**Calculated densities of states near the Fermi level for crystals of space group R-3m**

For 10 crystals of space group R-3m, the densities of states near the Fermi level were calculated with PBEsol, using SIESTA 5.4.2. The results are given in the following table. Before these calculations, the structures were relaxed with r2SCAN, which is not the method used here. The mean atomic mass requires no calculation of the kind described here. It is fixed by the formula.

| crystal | DOS within 0.2 eV of the Fermi level (states/eV per atom) | mean atomic mass (u) |
|---|---|---|
| SnP3 | 0.23 | 53 |
| Zr5C2N3 | 0.25 | 52 |
| Zn2SeS | 0.25 | 60 |
| Ti5Al2C3 | 0.32 | 33 |
| Zr2Hf3N5 | 0.32 | 79 |
| Pt3Te4 | 0.34 | 157 |
| Ta4NbC5 | 0.34 | 88 |
| Cd3HgSe4 | 0.38 | 107 |
| TaNb3N4 | 0.46 | 64 |
| AuPd | 0.69 | 152 |

Among these crystals the density of states near the Fermi level is highest for AuPd (0.69 states/eV per atom) and lowest for SnP3 (0.23 states/eV per atom). In general, the density of states near the Fermi level is higher where the mean atomic mass is higher. An exception is found in Pt3Te4 and TaNb3N4: the mean atomic mass of Pt3Te4 is higher (157 u against 64 u), but its density of states near the Fermi level of 0.34 states/eV per atom is lower than the 0.46 states/eV per atom of TaNb3N4.